For 16 sheets that contain bromine, the electron affinity and minimum direct gap were calculated with HSE06@PBE, using GPAW 26.7.0, and are listed below. The geometries had been relaxed with PBE+D3(BJ) before the present calculations.

```
crystal              form  electron affinity (eV)  minimum direct gap (eV)
CaHBr        single layer                     1.9                    5.569
AlBr3            3 layers                     2.8                    4.990
CaCdBr4          2 layers                     3.8                    4.427
SrPbI2Br2    single layer                     3.6                    3.962
Bi2BrClO2    single layer                     4.5                    3.611
SbBr3        single layer                     3.9                    3.409
HfBrN            3 layers                     3.5                    3.331
CdHgBr4      single layer                     4.5                    3.313
ZrBrN        single layer                     3.9                    3.143
ZnSnBr6      single layer                     4.9                    3.111
NaLiNb2Br12  single layer                     4.6                    2.868
ZnGeBr6          2 layers                     5.3                    2.434
GaAgBr4          2 layers                     4.6                    2.414
Re3Te2Se2Br      2 layers                     4.8                    1.506
In2PBr       single layer                     5.1                    1.388
Nb3Br8           2 layers                     4.0                    0.323
```

Ordering the crystals by minimum direct gap shows that the electron affinity is generally smaller where the minimum direct gap is larger. Compared with Nb3Br8, ZnSnBr6 has a larger minimum direct gap (3.111 eV against 0.323 eV) but an electron affinity that is larger (4.9 eV against 4.0 eV). This pair runs against the tendency. Likewise, Bi2BrClO2 has a larger minimum direct gap than ZrBrN (3.611 eV against 3.143 eV) and still shows a larger electron affinity (4.5 eV against 3.9 eV). In the table, the electron affinity of ZnGeBr6 (5.3 eV) is the largest, and that of CaHBr (1.9 eV) the smallest.